Here are 19 crystals of space group Fm-3m that contain oxygen with their lattice parameter a and density, calculated with CHGNet 0.3.0 using the chgnet package. As for the mean atomic mass, that is taken from the formula rather than calculated.

```
crystal,mean atomic mass (u),a (Å),density (g/cm³)
Ca6TiO8,27.76,9.506,3.22
Ca6ZrO8,30.65,9.638,3.41
Sr2VGaO6,39.19,7.795,5.50
Sr2ZrTiO6,41.03,8.141,5.05
Sr2YVO6,41.11,8.218,4.92
BaSrTi2O6,41.67,7.980,5.45
Sr2AlSbO6,42.00,7.864,5.74
Sr2TiSnO6,43.78,8.055,5.56
Sr2TaAlO6,47.92,7.864,6.54
La2TiNiO6,48.04,7.869,6.55
La2TiCoO6,48.06,7.889,6.50
Sr2AlBiO6,50.72,8.066,6.42
La2TiCdO6,53.41,8.177,6.49
Ba2YNbO6,55.25,8.567,5.84
Ba2MgWO6,57.88,8.229,6.90
ReWO6,58.26,7.661,6.88
Ba2TaRuO6,65.27,8.215,7.82
MgPb2TeO6,66.23,8.074,8.36
BaSrHf2O6,67.79,8.349,7.74
```

Between the lattice parameter a and the density there is no clear connection in these results.

Keep in mind that some of these crystals exist only on paper, and the calculations say nothing about whether each one can be made.